### The change in volume per atom and distance to the site's neighbours of selected point defects in crystals that contain indium, as calculated

This data set lists the change in volume per atom and distance to the site's neighbours of 10 point defects in crystals that contain indium, all calculated with PBEsol in VASP 6.6.1.

| crystal | crystal structure | defect | change in volume (%) | mean distance to neighbours (Å) |
|---|---|---|---|---|
| In3TlN4 | P3m1 | 6.25% Si | 3.3 | 2.47 |
| AlIn3N4 | P3m1 | Pb-doped, cell of 32 atoms | 1.5 | 2.22 |
| In2AsP | P-4m2 | 12.5% Sn | 1.4 | 2.73 |
| In2CS | R3m | 25% Hg | 1.4 | 2.22 |
| Ga3InP4 | R3m | As-doped, cell of 32 atoms | 0.7 | 2.50 |
| ZrInFeCo | F-43m | 12.5% Ta | -0.7 | 2.61 |
| InSe | Pnnm | Cd-doped, cell of 32 atoms | -2.1 | 2.73 |
| InSb | zinc blende | Rh-doped, cell of 32 atoms | -2.4 | 2.53 |
| In5As4P | Cm | 10% Zn | -2.9 | 2.43 |
| In4AsP3 | P-43m | N-doped, cell of 32 atoms | -3.7 | 2.22 |

The change in volume per atom ranges from -3.7 % for N-doped In4AsP3 up to 3.3 % for In3TlN4 with 6.25% Si. The changes in volume per atom do not follow the distances to the site's neighbours in any clear way across this set.